Listed here are 8 crystals that contain hafnium together with their shear modulus, Poisson's ratio and maximum zone-centre phonon frequency without LO shift, each value having been calculated at the r2SCAN+rVV10 level in the unnamed plane-wave code.

```
crystal	structure	shear modulus (GPa)	Poisson's ratio	max. phonon at Γ, no LO shift (cm⁻¹)
MgHf2ZnO6	R3	68	0.32	677.30
HfTiPb2O6	P4mm	57	0.31	789.23
HfAl2PbO6	P4/mmm	138	0.24	867.53
HfZnGe2O5	P3m1	18	0.35	603.29
ZrHf2TiS8	P2/m	27	0.22	344.37
HfAl2SnO6	P4/mmm	135	0.24	859.49
MgHfAl2O6	P4/mmm	133	0.25	895.99
HfGeSn2O8	Pm	47	0.38	812.84
```

A higher maximum zone-centre phonon frequency without LO shift is usually accompanied by a higher shear modulus in this table. Not every crystal fits. HfGeSn2O8 has a higher maximum zone-centre phonon frequency without LO shift than MgHf2ZnO6 (812.84 cm⁻¹ against 677.30 cm⁻¹), but a lower shear modulus (47 GPa against 68 GPa).

A mean maximum zone-centre phonon frequency without LO shift of 874.34 cm⁻¹ is found for the 3 entries that contain aluminium, against 645.41 cm⁻¹ for the rest of the table. Of all the entries, MgHfAl2O6 shows the highest maximum zone-centre phonon frequency without LO shift (895.99 cm⁻¹) and ZrHf2TiS8 the lowest (344.37 cm⁻¹).